# A table of band gap and effective hole mass for crystals with the zinc-blende structure

Here we look at 6 crystals with the zinc-blende structure. For each one, LDA calculations in PySCF 2.15.1 gave the band gap and effective hole mass shown in the table. The structures used here come from an earlier relaxation with PBEsol, a different method. Band gaps from LDA usually fall short of measured values.

| crystal | band gap (eV) | hole mass (mₑ) |
|---|---|---|
| InP | 0.4 | 0.1 |
| CdTe | 0.6 | 0.1 |
| GaP | 1.5 | 0.2 |
| AlP | 1.5 | 0.3 |
| GaN | 1.7 | 0.4 |
| BN | 4.4 | 0.5 |

The band gap ranges from 0.4 eV for InP up to 4.4 eV for BN. There is a clear tendency in the table. Crystals whose effective hole mass is larger usually have a band gap that is larger.